Calculated lattice parameter b and net spin moment per atom of crystals of space group P2/m

VASP calculations at the rVV10 level were carried out for 6 crystals of space group P2/m, and the resulting lattice parameter b and net spin moment per atom are tabulated below.

| crystal | b (Å) | net moment per atom (μB) |
|---|---|---|
| TiFeTe4 | 3.85 | 0.0 |
| PtMoSe4 | 3.62 | 0.1 |
| FePtH4O4 | 3.39 | 0.2 |
| MnFeH4O4 | 3.31 | 0.9 |
| VSnAs2Cl2 | 3.31 | 0.1 |
| FeNiH4O4 | 3.23 | 0.6 |

The net spin moment per atom ranges from 0.0 μB for TiFeTe4 to 0.9 μB for MnFeH4O4. The net spin moment per atom is mostly smaller where the lattice parameter b is larger. An exception is formed by FePtH4O4 and VSnAs2Cl2: the lattice parameter b of FePtH4O4 (3.39 Å) is larger than that of VSnAs2Cl2 (3.31 Å), yet its net spin moment per atom (0.2 μB) is larger than that of VSnAs2Cl2 (0.1 μB). When the 3 crystals that contain oxygen are taken separately, their mean net spin moment per atom is 0.6 μB, against 0.1 μB for all others.

Whether each of these crystals can actually be made is not shown by such calculations, and some are known only on paper.